For 8 crystals of space group C222 that contain silicon, the table gives the minimum direct gaps as calculated with PBE. The calculations were run in CP2K. The calculations start from structures that were relaxed earlier with PBEsol. No calculation is involved in the mean atomic mass, which is obtained from the formula.

| crystal | mean atomic mass (u) | minimum direct gap (eV) |
|---|---|---|
| Si2CO6 | 18 | 6.0 |
| ZrSi3O8 | 25 | 4.6 |
| ZrSi2O6 | 27 | 5.3 |
| HfSi2O6 | 37 | 5.2 |
| Cr2MoSi6 | 41 | 0.5 |
| Zr2HfSiO8 | 43 | 3.6 |
| Cr2WSi6 | 51 | 0.4 |
| Si2Ge3Sn | 65 | 0.5 |

As a general tendency, the mean atomic mass and the minimum direct gap move in opposite directions: crystals whose mean atomic mass is higher usually have a smaller minimum direct gap. This does not hold for ZrSi2O6 and ZrSi3O8. Although ZrSi2O6 has the higher mean atomic mass of the two (27 u against 25 u), its minimum direct gap is larger, at 5.3 eV against 4.6 eV. Of the crystals in the table, Si2CO6 has the largest minimum direct gap, at 6.0 eV, and Cr2WSi6 has the smallest, at 0.4 eV. Taken together, the 5 crystals in the table that contain oxygen have a mean minimum direct gap of 4.9 eV. For the other crystals, the mean is 0.5 eV.